Volume per atom, shear modulus and bulk modulus for crystals of four elements

The data set covers 11 crystals of four elements. Their volume per atom, shear modulus and bulk modulus are computed values, from MACE-MPA-0 calculations run in MACE 0.3.16.

| crystal | structure | volume per atom (Å³) | shear modulus (GPa) | bulk modulus (GPa) |
|---|---|---|---|---|
| HfSiGe2O8 | C2 | 18.08 | 20 | 18 |
| Cr2FeSe2S2 | C2/m | 17.83 | 33 | 49 |
| Sr2CuS2O | Immm | 20.67 | 22 | 61 |
| NaLiTa2Se6 | Cmmm | 24.04 | 26 | 63 |
| Mg2ZnCd3O6 | Cm | 14.45 | 28 | 98 |
| GaNiPdAs | Pmn2_1 | 15.29 | 36 | 103 |
| KNb2BiO6 | Pmm2 | 13.90 | 54 | 114 |
| K3TaSb2O9 | Cmmm | 13.06 | 105 | 149 |
| Ti2CoCu3W2 | I4mm | 13.95 | 29 | 192 |
| MnCrB7C | Pm | 7.27 | 191 | 281 |
| TiMo3CN3 | P3m1 | 10.13 | 149 | 347 |

As a rule, though not without exception, a larger volume per atom is accompanied by a lower shear modulus in this set. One counter-example is Cr2FeSe2S2, whose volume per atom of 17.83 Å³ is larger than the 14.45 Å³ of Mg2ZnCd3O6. Even so, its shear modulus is higher, at 33 GPa compared with 28 GPa. Of the crystals listed, MnCrB7C has the smallest volume per atom (7.27 Å³) and NaLiTa2Se6 the largest (24.04 Å³).